# The lattice parameter a and bulk modulus of crystals of space group P6/mmm that contain copper

For 7 crystals of space group P6/mmm that contain copper, we calculated the lattice parameter a and bulk modulus with PET-OMAD-S, using UPET, and gathered the results in the table.

```
crystal    a (Å)  bulk modulus (GPa)
CdCu5     4.7971              120.61
YCu5      4.9617              112.96
LaCu5     5.1238               98.86
CaCu5     5.0127               98.27
KYCu10    5.0516               97.95
SrZn2Cu3  5.3211               78.34
SrZn3Cu2  5.3300               75.03
```

Of all the crystals here, CdCu5 has the highest bulk modulus (120.61 GPa) and SrZn3Cu2 the lowest (75.03 GPa). A larger lattice parameter a mostly comes with a lower bulk modulus. The trend does not hold for LaCu5 and CaCu5. With 5.1238 Å against 5.0127 Å, LaCu5 is the one whose lattice parameter a is larger, but its bulk modulus is higher (98.86 GPa against 98.27 GPa).